## A table of refractive index at 589 nm with excitons and exciton binding energy for crystals of three elements

The refractive index at 589 nm with excitons and exciton binding energy shown below were not measured but calculated, with HSE06+BSE in VASP, for 12 crystals of three elements. The structures used here were not relaxed with the same method but had been relaxed beforehand with r2SCAN. The mean atomic mass in the table is not a result of the calculations. It follows directly from the chemical formula.

| crystal | structure | refractive index at 589 nm, with excitons | binding energy of the lowest direct exciton (eV) | mean atomic mass (u) |
|---|---|---|---|---|
| BaSO4 | Cmcm | 1.680 | 1.3 | 39 |
| SnSiO4 | P312 | 1.689 | 1.0 | 35 |
| ZrHf3O8 | I-42m | 2.247 | 0.4 | 63 |
| NbGaO4 | P2/c | 2.367 | 0.5 | 38 |
| Mg6CdO7 | I4/mmm | 1.849 | 0.5 | 26 |
| ZnAgF3 | cubic perovskite | 1.656 | 1.6 | 46 |
| CaHF | P4/nmm | 1.846 | 0.9 | 20 |
| YCuO2 | P6_3/mmc | 2.415 | 0.8 | 46 |
| HfSi3O8 | C2/m | 1.915 | 0.7 | 33 |
| Zr3HfO8 | C222 | 2.056 | 0.6 | 48 |
| MgTiO3 | R3c | 2.299 | 0.9 | 24 |
| CaCdF4 | P4/mmm | 1.610 | 1.1 | 38 |

Reading down the column, we find that the refractive index at 589 nm with excitons is highest for YCuO2, at 2.415, and lowest for CaCdF4, at 1.610. There is a clear inverse trend between the refractive index at 589 nm with excitons and the exciton binding energy. On the whole, the crystals with a higher refractive index at 589 nm with excitons show a smaller exciton binding energy. Not every pair follows the trend, however. MgTiO3 has a higher refractive index at 589 nm with excitons than Mg6CdO7, with 2.299 compared with 1.849, but its exciton binding energy of 0.9 eV is larger than the 0.5 eV of Mg6CdO7. Another case worth looking at is YCuO2, whose refractive index at 589 nm with excitons of 2.415 is higher than the 2.247 of ZrHf3O8, while its exciton binding energy of 0.8 eV is nevertheless larger than the 0.4 eV we find for ZrHf3O8. It can also help to split the table into groups. The 3 crystals that contain fluorine have a mean refractive index at 589 nm with excitons of 1.704, while the rest have a mean of 2.057.